# Films that contain nickel: work function and density of states near the Fermi level

The table below lists the work function and density of states near the Fermi level of 19 films that contain nickel, calculated with LDA in CP2K. Structural relaxation was carried out separately, with PBE, prior to these calculations.

```
crystal           crystal structure    film  work function (eV)  DOS within 0.2 eV of the Fermi level (states/eV per atom)
NiSi2(110)                 fluorite   3.8 Å                4.67                                                      0.343
CoNiGe2(010)                 Pmc2_1  11.9 Å                4.48                                                      0.409
Ga2Ni3Sb2(110)                 C2/m  10.9 Å                4.64                                                      0.485
In3NiAg(11-20)                 P3m1   4.6 Å                4.41                                                      0.588
Ni3Sn4(001)                    C2/m  15.3 Å                4.52                                                      0.610
Ni2CuSn(001)                   Cmcm   8.6 Å                4.95                                                      0.615
CoNiSi2(110)                   Pmm2   6.6 Å                5.04                                                      0.647
CoNiSi3Ge(11-20)                R3m   5.8 Å                4.92                                                      0.650
MnNi(110)                    P4/mmm  10.2 Å                4.37                                                      0.658
Ga2Ni3Sn2(001)                 C2/m   4.9 Å                4.52                                                      0.664
In2Ni3Sb2(010)                   Cm   4.1 Å                4.49                                                      0.670
Ni2B(101)                    I4/mcm   6.5 Å                5.07                                                      0.678
MnNi2Ge(110)                Heusler   4.1 Å                4.17                                                      0.683
InNi2Sb(100)                 Pmn2_1   5.7 Å                4.72                                                      0.689
Ni2PI(010)                       Cm   5.6 Å                5.03                                                      0.690
LaNi2P2(100)                 I4/mmm   6.0 Å                4.10                                                      0.827
Fe2NiCu(110)                 P4/mmm   3.6 Å                4.57                                                      0.990
MnNi3(111)               Cu3Au type   6.2 Å                4.88                                                      1.243
VNi2(100)                      Immm   5.1 Å                4.60                                                      1.600
```

The density of states near the Fermi level and the work function vary largely independently of each other in these data.